Here are 7 crystals of space group P3m1 that contain silver, each with its mean nearest-neighbour distance and transverse speed of sound. The numbers come from calculations with PET-OMAD-S, run in UPET.

<table>
<tr><th>crystal</th><th>mean nearest-neighbour distance (Å)</th><th>transverse speed of sound (km/s)</th></tr>
<tr><td>AlCuAg</td><td>2.59</td><td>2.610</td></tr>
<tr><td>AlAgS2</td><td>2.40</td><td>2.361</td></tr>
<tr><td>Cu2AgRu</td><td>2.57</td><td>2.222</td></tr>
<tr><td>InCuAgPd</td><td>2.69</td><td>1.751</td></tr>
<tr><td>InCuAg2</td><td>2.73</td><td>1.651</td></tr>
<tr><td>InAg3Au3Sn</td><td>2.91</td><td>1.200</td></tr>
<tr><td>AgAuI2</td><td>2.77</td><td>0.908</td></tr>
</table>

At the top of the transverse speed of sound scale sits AlCuAg, with 2.610 km/s. At the bottom sits AgAuI2, with 0.908 km/s. There is a clear tendency here. The mean nearest-neighbour distance is usually smaller when the transverse speed of sound is higher. The tendency does not hold for AlCuAg and AlAgS2. Of the two, AlCuAg has the higher transverse speed of sound, at 2.610 km/s compared with 2.361 km/s. But its mean nearest-neighbour distance of 2.59 Å is larger than the 2.40 Å of AlAgS2. The mean transverse speed of sound comes to 2.058 km/s for the 4 crystals that contain copper. It comes to 1.490 km/s for all the others.